**Calculated values of substitution energy, density of states near the Fermi level and distance to the site's neighbours for rhenium-doped crystals**

For 6 rhenium-doped crystals, I calculated the substitution energy, density of states near the Fermi level and distance to the site's neighbours with r2SCAN+rVV10 as implemented in the unnamed plane-wave code. The results are collected in the following table.

```
crystal  crystal structure                      defect  substitution energy (eV)  DOS within 0.4 eV of the Fermi level (states/eV per atom)  mean distance to neighbours (Å)
MnAl12                Im-3  Re-doped, cell of 52 atoms                    -0.826                                                       0.27                             2.69
Ni                     fcc  Re-doped, cell of 27 atoms                     0.515                                                       1.17                             2.47
Mn2Al               I4/mmm  Re-doped, cell of 27 atoms                    -0.093                                                       0.76                             2.47
Mn3Al10           P6_3/mmc  Re-doped, cell of 26 atoms                    -0.042                                                       0.39                             2.65
In2Te3                R-3m  Re-doped, cell of 35 atoms                     1.797                                                       0.31                             2.70
TaMoS4               P-6m2  Re-doped, cell of 24 atoms                     1.444                                                       0.39                             2.40
```

The density of states near the Fermi level ranges from 0.27 states/eV per atom for Re-doped MnAl12 to 1.17 states/eV per atom for Re-doped Ni. In general, the distance to the site's neighbours is smaller where the density of states near the Fermi level is higher, though not in every case. The tendency does not hold for Re-doped Ni and Re-doped TaMoS4. The density of states near the Fermi level of Re-doped Ni is higher (1.17 states/eV per atom, against 0.39 states/eV per atom for Re-doped TaMoS4). Its distance to the site's neighbours is larger (2.47 Å, against 2.40 Å).

The defect energies are for neutral defects, taking the pure elements as the source and sink of exchanged atoms.